Computed energy above the bulk and band gap of sheets that contain sulfur

Calculated energy above the bulk and band gap of 20 sheets that contain sulfur are collected in the table. All values were obtained with rev-vdW-DF2 in VASP.

```
crystal,form,energy above the bulk (J/m²),band gap (eV)
Bi2Sb2Te5S,2 layers,0.34,0.4
HfSnSe2S2,2 layers,0.31,0.0
GeBi2Te2S2,2 layers,0.35,0.0
WMoTe3S,2 layers,0.37,0.6
HfSnS4,2 layers,0.30,0.2
Ga2AgSbS5,single layer,0.29,0.0
ZrNbTe2S2,2 layers,0.44,0.0
GaSBr,2 layers,0.25,1.4
ReMoS4,2 layers,0.42,0.0
AlGe2SbS5,2 layers,0.40,0.0
W3Se2S4,2 layers,0.39,1.2
GaInS2,single layer,0.27,1.9
VWMoS6,single layer,0.43,0.0
Nb2CS2,single layer,0.40,0.0
ZnSnSeS,single layer,0.29,1.8
Bi2S3,single layer,0.30,1.1
SnS2,4 layers,0.30,1.3
GeBiSbS4,2 layers,0.31,0.6
Cu2TeS,2 layers,0.60,0.0
YVS6,2 layers,0.40,0.0
```

- A higher energy above the bulk is, in most cases, accompanied by a smaller band gap.
- The trend does not hold for W3Se2S4 and Ga2AgSbS5. Although the energy above the bulk of W3Se2S4 is higher (0.39 J/m² compared with 0.29 J/m²), its band gap is larger, at 1.2 eV against 0.0 eV.
- Separating the 3 crystals that contain gallium from the rest gives a mean energy above the bulk of 0.27 J/m² for this group and 0.37 J/m² for the remainder.
- Values of the energy above the bulk lie between 0.25 J/m², for GaSBr, and 0.60 J/m², for Cu2TeS.